# Computed surface energy and density of states near the Fermi level for films with (110) faces

So we have 10 films with (110) faces. For each, the table shows the surface energy and density of states near the Fermi level, calculated with PBEsol. The code was VASP.

```
crystal         crystal structure    film  surface energy (J/m²)  DOS within 0.2 eV of the Fermi level (states/eV per atom)
FeW3(110)                   Fm-3m   4.4 Å                    3.1                                                       1.18
NiRu(110)                  P4/mmm   7.3 Å                    2.9                                                       1.70
Rh(110)                       fcc  10.7 Å                    2.8                                                       1.57
HfCoW(110)                   Fmmm   6.4 Å                    2.8                                                       1.09
NbO(110)                    Pm-3m   9.9 Å                    2.7                                                       0.59
Fe2CoPt(110)                 Pmmm   4.2 Å                    2.1                                                       0.95
Zr4TaC5(110)               I4/mmm   4.6 Å                    1.9                                                       0.26
LaNi2SiGe(110)               I4mm   6.2 Å                    1.6                                                       0.66
HfTi2N3(110)               I4/mmm   6.5 Å                    1.5                                                       0.36
YSb(110)                rock salt   8.7 Å                    1.2                                                       0.25
```

For the surface energy, the two ends are FeW3(110) at 3.1 J/m² and YSb(110) at 1.2 J/m². Put the surface energy next to the density of states near the Fermi level. Mostly, when one goes up, so does the other. Here's an exception. The surface energy of FeW3(110), 3.1 J/m², is higher than the 2.9 J/m² of NiRu(110). Even so, the density of states near the Fermi level of FeW3(110) is lower: 1.18 states/eV per atom, where NiRu(110) has 1.70 states/eV per atom.